Table of minimum direct gap and effective electron mass for crystals that contain cadmium

For 7 crystals that contain cadmium I give here the minimum direct gap and effective electron mass. The values come from my own calculations with MS2, run in GPAW 26.7.0. The structures used here had been relaxed beforehand with PBEsol, not with the method of the calculations themselves.

| crystal | minimum direct gap (eV) | electron mass (mₑ) |
|---|---|---|
| ZnAl4CdO8 (F-43m) | 3.42 | 0.32 |
| CdSnO3 (R-3) | 1.44 | 0.18 |
| ZnGa4CdO8 (F-43m) | 2.13 | 0.21 |
| Na2Cd3Te4 (P-43m) | 1.27 | 0.13 |
| ZnIn4CdO8 (F-43m) | 1.34 | 0.18 |
| CdCO3 (R-3c) | 3.98 | 0.56 |
| MgZn8CdO10 (P3m1) | 0.32 | 0.16 |

I find the largest effective electron mass for CdCO3 and the smallest for Na2Cd3Te4, at 0.56 mₑ and 0.13 mₑ respectively. A larger effective electron mass mostly goes with a larger minimum direct gap in this table. MgZn8CdO10 has a larger effective electron mass than Na2Cd3Te4 (0.16 mₑ against 0.13 mₑ), yet its minimum direct gap is smaller: 0.32 eV against 1.27 eV. In the series ZnAl4CdO8 0.32 mₑ, ZnGa4CdO8 0.21 mₑ, ZnIn4CdO8 0.18 mₑ a single element is replaced by the next one down its group each time, and each replacement lowers the effective electron mass.